Elastic constant C11, elastic constant C33 and lattice parameter c for crystals with the wurtzite structure

This data set lists the elastic constant C11, elastic constant C33 and lattice parameter c of 17 crystals with the wurtzite structure. All values were calculated with MACE-MPA-0 in MACE.

| crystal | C11 (GPa) | C33 (GPa) | c (Å) |
|---|---|---|---|
| BeO | 379.20 | 393.35 | 4.432 |
| MgO | 204.23 | 141.23 | 5.176 |
| ZnO | 189.75 | 202.24 | 5.319 |
| GeC | 346.12 | 384.98 | 5.389 |
| BAs | 268.69 | 369.72 | 5.640 |
| BeS | 194.17 | 221.63 | 5.689 |
| BeSe | 147.18 | 176.28 | 6.046 |
| AlP | 152.62 | 180.55 | 6.383 |
| GaP | 134.16 | 186.41 | 6.392 |
| SiGe | 139.21 | 170.09 | 6.512 |
| BeTe | 115.46 | 134.28 | 6.648 |
| ZnSe | 95.71 | 111.48 | 6.650 |
| GaAs | 110.77 | 140.63 | 6.661 |
| MgSe | 73.46 | 74.45 | 6.894 |
| HgSe | 57.70 | 66.17 | 7.248 |
| MgTe | 50.29 | 63.88 | 7.513 |
| CdTe | 49.78 | 60.01 | 7.704 |

As a rule, though not without exception, a higher elastic constant C11 is accompanied by a smaller lattice parameter c in this set. One counter-example is GeC, whose elastic constant C11 of 346.12 GPa is higher than the 204.23 GPa of MgO. Even so, its lattice parameter c is larger, at 5.389 Å compared with 5.176 Å. Of the crystals in the table, 3 contain oxygen. Their mean elastic constant C11 is 257.73 GPa, whereas the others average 138.24 GPa. Along BeO 379.20 GPa, BeS 194.17 GPa, BeSe 147.18 GPa, BeTe 115.46 GPa, where one element is swapped for its heavier group neighbour at each step, the elastic constant C11 falls steadily. At 379.20 GPa, the elastic constant C11 of BeO is the highest in the table, whereas that of CdTe, at 49.78 GPa, is the lowest.